Listed below are 18 crystals of space group P3m1 that contain sulfur together with their lattice parameter a and formation energy, as calculated in VASP at the PBE+D3(BJ) level. The mean atomic mass in the table is not a calculated result. It follows directly from the chemical formula.

```
crystal       a (Å)  mean atomic mass (u)  formation energy (eV/atom)
Ta2Te2SeS      3.51                 121.4                      -0.621
Cd2HgTeS2      4.30                 102.9                      -0.412
W3MoSe7S       3.26                 102.7                      -0.630
VW3Se7S        3.26                  98.9                      -0.634
Hf3Ta2Se4S6    3.54                  93.7                      -1.294
Ta3NbSe4S4     3.36                  90.0                      -0.978
Zr4Te3Se3S2    3.71                  87.4                      -1.109
Ta2W2SeS7      3.24                  86.1                      -0.994
Zr4TeSe6S      3.73                  83.2                      -1.323
Nb2Se3S        3.39                  75.8                      -0.924
Zr2TaSnSe3S5   3.54                  73.3                      -0.969
TiSnSe3S       3.65                  72.6                      -0.758
HfSnS4         3.63                  70.9                      -1.109
TiTeS          3.45                  69.2                      -1.078
NbMo2Se3S3     3.27                  68.7                      -0.888
TiMoTeS3       3.25                  61.3                      -0.925
Ga4SeS3        3.63                  56.8                      -0.673
ZrHfTiS6       3.54                  56.7                      -1.565
```

Of the crystals listed, Cd2HgTeS2 has the largest lattice parameter a (4.30 Å) and Ta2W2SeS7 the smallest (3.24 Å). In this table there is no clear relation between the lattice parameter a and the formation energy. Of the crystals in the table, 3 contain tungsten. Their lattice parameter a averages 3.25 Å, against 3.57 Å for the others.